What follows is a table of 6 films that contain palladium together with their density of states near the Fermi level and work function. The values are not measured but calculated, using RPBE as implemented in SIESTA 5.4.2. Before these calculations were made, the structures had been relaxed with a different method, PBEsol.

| crystal | crystal structure | film | DOS within 0.2 eV of the Fermi level (states/eV per atom) | work function (eV) |
|---|---|---|---|---|
| PdPtSi2(010) | Pmc2_1 | 6.0 Å | 0.494 | 4.58 |
| CoNiPd(11-20) | P3m1 | 6.5 Å | 1.126 | 4.13 |
| PdIr(10-11) | R-3m | 4.7 Å | 1.363 | 4.83 |
| PdIrGe(100) | P4/nmm | 7.7 Å | 0.675 | 4.55 |
| PdPtSiGe(001) | P2_1/m | 18.2 Å | 0.285 | 4.27 |
| MnFePdSi(110) | F-43m | 8.2 Å | 0.642 | 4.27 |

No clear connection between the density of states near the Fermi level and the work function can be made out in this table. The work functions range from 4.13 eV for CoNiPd(11-20) up to 4.83 eV for PdIr(10-11).